# Band gap and formation energy of crystals that contain barium

Below are calculated values of the band gap and formation energy for 15 crystals that contain barium, obtained with r2SCAN+rVV10 in the unnamed plane-wave code.

<table>
<tr><th>crystal</th><th>band gap (eV)</th><th>formation energy (eV/atom)</th></tr>
<tr><td>Ba2TaGaO6 (Fm-3m)</td><td>4.46</td><td>-3.0948</td></tr>
<tr><td>Ba2LaTaO6 (Fm-3m)</td><td>4.06</td><td>-3.4114</td></tr>
<tr><td>Ba4SrZr5O15 (Cmmm)</td><td>3.75</td><td>-3.6565</td></tr>
<tr><td>Ba3Zr2O7 (I4/mmm)</td><td>3.73</td><td>-3.5449</td></tr>
<tr><td>BaHfAl2O6 (P4/mmm)</td><td>2.53</td><td>-3.2128</td></tr>
<tr><td>BaSn2PbO6 (P4/mmm)</td><td>2.03</td><td>-2.0917</td></tr>
<tr><td>Ba2TaBiO6 (Amm2)</td><td>0.81</td><td>-2.7045</td></tr>
<tr><td>BaSi2 (P4_332)</td><td>0.15</td><td>-0.4661</td></tr>
<tr><td>Ba2TaRuO6 (Fm-3m)</td><td>0.00</td><td>-2.8194</td></tr>
<tr><td>BaNiS3 (P6_3/mmc)</td><td>0.00</td><td>-1.2136</td></tr>
<tr><td>Ba3Ni (Cmmm)</td><td>0.00</td><td>0.0991</td></tr>
<tr><td>Ba3Cu (Cmmm)</td><td>0.00</td><td>0.1160</td></tr>
<tr><td>BaZn4Si3 (P4/mmm)</td><td>0.00</td><td>-0.1961</td></tr>
<tr><td>BaSrSi4 (P-3m1)</td><td>0.00</td><td>-0.4471</td></tr>
<tr><td>Ba2CuO3 (Immm)</td><td>0.00</td><td>-2.2458</td></tr>
</table>

There is a general tendency for the band gap to be smaller where the formation energy is higher. BaSi2 and Ba2TaRuO6 go against this tendency: with a formation energy of -0.4661 eV/atom, BaSi2 exceeds Ba2TaRuO6 (-2.8194 eV/atom) in this respect, yet its band gap, 0.15 eV, is larger than that of Ba2TaRuO6, 0.00 eV. Ba2TaGaO6 likewise breaks the pattern when set beside Ba3Zr2O7. With -3.0948 eV/atom, its formation energy is higher than the -3.5449 eV/atom of Ba3Zr2O7, but its band gap (4.46 eV) is larger than that of Ba3Zr2O7 (3.73 eV). For the 9 crystals that contain oxygen, the mean band gap comes to 2.37 eV, and for the rest it comes to 0.02 eV.